## Computed formation energy, volume per atom and density of crystals of space group Imm2 that contain phosphorus

The formation energy, volume per atom and density shown here were obtained from PBE calculations in GPAW for 17 crystals of space group Imm2 that contain phosphorus. The mean atomic mass was not calculated in the runs. It was worked out from the chemical formula.

```
crystal     formation energy (eV/atom)  volume per atom (Å³)  density (g/cm³)  mean atomic mass (u)
Al3PN2                           -0.91                13.406            2.889                 23.32
Al2BAsP2                         -0.36                18.412            3.031                 33.61
Al3AsP2                          -0.58                21.768            2.769                 36.30
Al3As2P                          -0.53                22.652            3.198                 43.63
Zn3Ge3P4F4                       -0.72                19.261            3.781                 43.85
Al7As6P                          -0.50                23.184            3.425                 47.81
Al3SbAsP                         -0.38                24.628            3.468                 51.43
AlIn2AsP2                        -0.36                25.298            4.305                 65.58
TaNb5P6                          -1.04                15.957            7.209                 69.28
GaIn2AsP2                        -0.29                25.509            4.733                 72.71
Ga3SbAsP                         -0.27                24.902            4.855                 72.80
Nb2AsP                           -0.86                16.812            7.203                 72.93
TaVP2                            -0.87                14.735            8.278                 73.46
In5As2P3                         -0.25                27.491            4.934                 81.69
HfMoP2                           -0.94                16.219            8.610                 84.10
TaVAsP                           -0.65                15.675            8.946                 84.45
TaNbAsP                          -0.80                16.807            9.380                 94.94
```

At the top end, the formation energy of In5As2P3 was -0.25 eV/atom. At the bottom end was TaNb5P6, with a formation energy of -1.04 eV/atom. Crystals with a higher formation energy tended to have a larger volume per atom as well. The trend was broken by Al2BAsP2 and Al3As2P: although the formation energy of Al2BAsP2 (-0.36 eV/atom) was higher than that of Al3As2P (-0.53 eV/atom), its volume per atom (18.412 Å³) was smaller than that of Al3As2P (22.652 Å³). A second departure from the tendency appeared for TaVAsP against Nb2AsP. The higher formation energy belonged to TaVAsP (-0.65 eV/atom, compared with -0.86 eV/atom for Nb2AsP), but the volume per atom we calculated for TaVAsP (15.675 Å³) is smaller than that for Nb2AsP (16.812 Å³). The mean formation energy was -0.49 eV/atom for the 12 crystals that contain arsenic and -0.90 eV/atom for the remaining ones.